### Maximum gap near the Fermi level and maximum atomic spin moment of point defects in crystals that contain oxygen

For 8 point defects in crystals that contain oxygen, the maximum gap near the Fermi level and maximum atomic spin moment were calculated with PBEsol using VASP. The values are given below.

| crystal | crystal structure | defect | max. gap near the Fermi level (eV) | max. spin moment of an atom (μB) |
|---|---|---|---|---|
| SnSiO4 | Cmmm | 6.25% N | 0.907 | 0.574 |
| SiO2 | P1 | Si vacancy (site 3 of 4), cell of 23 atoms | 3.514 | 0.609 |
| AlGa3O6 | Cm | 11.1% Zn | 2.680 | 0.125 |
| Si2GeSnO8 | P1 | B-doped, cell of 24 atoms | 2.691 | 0.342 |
| ScAl3O6 | R3 | Zn-doped, cell of 40 atoms | 5.011 | 0.098 |
| Cr2O3 | R-3c | F interstitial, cell of 41 atoms | 0.770 | 2.588 |
| CoSnBi2O6 | R3 | Bi vacancy (site 2 of 2), cell of 29 atoms | 0.309 | 2.821 |
| ZnSiO3 | Imm2 | Zn vacancy, cell of 29 atoms | 2.861 | 0.254 |

Where a crystal has a larger maximum atomic spin moment than another, its maximum gap near the Fermi level is in most cases smaller. An exception is found for the Si vacancy in SiO2 and AlGa3O6 with 11.1% Zn: the Si vacancy in SiO2 has the larger maximum atomic spin moment of the two (0.609 μB against 0.125 μB), yet its maximum gap near the Fermi level is larger (3.514 eV against 2.680 eV). The largest maximum gap near the Fermi level in the table is found for Zn-doped ScAl3O6 (5.011 eV), and the smallest maximum gap near the Fermi level for the Bi vacancy in CoSnBi2O6 (0.309 eV).